**Band gap and effective electron mass for a set of crystals of space group R3 that contain oxygen**

For 14 crystals of space group R3 that contain oxygen, the band gap and effective electron mass were calculated with PBE in CP2K 2026.2 and collected in the table below. All crystal structures came from an earlier relaxation with PBEsol. The column of mean atomic mass was derived from the chemical formula alone and was not calculated.

```
crystal     band gap (eV)  mean atomic mass (u)  electron mass (mₑ)
Al3GaO6              4.83                  24.7                 0.4
Sc3AlO6              4.42                  25.8                 2.4
Al3InO6              3.69                  29.2                 0.4
ScGa3O6              3.32                  35.0                 0.3
YScGa2O6             3.58                  36.9                 0.4
Y3AlO6               4.70                  39.0                 0.6
ScGa2InO6            2.81                  39.5                 0.3
ScGaIn2O6            2.49                  44.0                 0.3
YAlIn2O6             2.59                  44.2                 0.3
GaFeSb2O6            0.89                  46.5                 5.1
ScTiRuBiO6           1.09                  49.9                 3.1
LaLuSc2O6            4.38                  50.0                 1.5
Cd2GeSnO6            0.87                  51.2                 0.2
GaInSn2O6            0.89                  51.8                 1.1
```

Where the band gap was larger, the mean atomic mass was mostly lower. LaLuSc2O6 and ScGa2InO6 did not fit this. The band gap of LaLuSc2O6 was larger (4.38 eV against 2.81 eV), but its mean atomic mass, 50.0 u, was higher than the 39.5 u of ScGa2InO6. At the two ends of the range of band gap stood Al3GaO6 with 4.83 eV and Cd2GeSnO6 with 0.87 eV.